Below are calculated values of elastic constant C11, formation energy and elastic constant C13 for 9 crystals that contain carbon. The calculations used PET-MAD-S 1.6 in UPET 0.3.1.

```
crystal            C11 (GPa)  formation energy (eV/atom)  C13 (GPa)
GeSn5C2 (R3m)          88.78                        0.59      44.75
Ta3NbC2 (P3m1)        413.16                       -0.70     156.23
ZrV5CN5 (P3m1)        534.93                       -1.13     100.95
ScTaC2 (P6_3/mmc)     364.01                       -0.71     141.44
TiNb3WC5 (R3m)        451.12                       -0.60     190.12
Zr2TaSiC4 (P3m1)      276.83                       -0.22     117.05
Ti4InSnC2 (P-6m2)     244.72                       -0.83      60.38
TiW2CN2 (P-6m2)       499.25                       -0.86     125.43
TaSbC2 (P3m1)         214.38                        0.52       7.67
```

- Crystals with a higher formation energy mostly have a lower elastic constant C11. The tendency has exceptions.
- TiNb3WC5 has a higher formation energy than Ti4InSnC2, at -0.60 eV/atom against -0.83 eV/atom. Yet its elastic constant C11 is higher, at 451.12 GPa against 244.72 GPa.
- The highest formation energy here is 0.59 eV/atom, for GeSn5C2. The lowest is -1.13 eV/atom, for ZrV5CN5.